The electron affinity, ionisation energy and band gap given below were computed for 11 films that contain phosphorus at the r2SCAN level, with GPAW 26.7.0 used for all runs. Prior to these calculations, the geometries were relaxed using another method, PBEsol.

\begin{tabular}{lrrrrr}
\hline
crystal & crystal structure & film & electron affinity (eV) & ionisation energy (eV) & band gap (eV) \\
\hline
RbBa2PCl2(11-20) & P-6m2 & 8.9 Å & 1.5 & 2.73 & 1.3 \\
In2SbP(11-20) & R3m & 8.8 Å & 3.8 & 5.06 & 1.2 \\
In3As2P(11-20) & P3m1 & 4.2 Å & 3.5 & 5.39 & 1.9 \\
Ga4InAs2P3(010) & Cm & 7.9 Å & 4.0 & 5.40 & 1.4 \\
AlGa2As2P(010) & Imm2 & 11.9 Å & 4.2 & 5.46 & 1.3 \\
GaIn2P3(100) & I-4m2 & 4.0 Å & 3.7 & 5.55 & 1.8 \\
GaP(110) & zinc blende & 9.6 Å & 4.4 & 5.60 & 1.2 \\
AlGa2AsP2(11-20) & P3m1 & 5.9 Å & 5.0 & 5.63 & 0.6 \\
AlGaPN(11-20) & P3m1 & 5.3 Å & 4.2 & 5.63 & 1.4 \\
AlGaSbP(11-20) & P3m1 & 4.1 Å & 3.8 & 5.69 & 1.8 \\
BP(110) & zinc blende & 14.4 Å & 5.1 & 5.69 & 0.6 \\
\hline
\end{tabular}

On the whole, ionisation energy increases along with electron affinity: where the electron affinity is larger, the ionisation energy is usually higher too. Exceptions exist, such as GaP(110) compared with AlGaSbP(11-20). The electron affinity of GaP(110) (4.4 eV) is larger than that of AlGaSbP(11-20) (3.8 eV), but its ionisation energy (5.60 eV) is lower than 5.69 eV. A further exception is found for Ga4InAs2P3(010) and GaIn2P3(100): Ga4InAs2P3(010) has the larger electron affinity of the two (4.0 eV against 3.7 eV), yet its ionisation energy is lower (5.40 eV against 5.55 eV). Averaged over the 7 crystals that contain gallium, the ionisation energy comes to 5.57 eV, while the other crystals give a mean of 4.72 eV.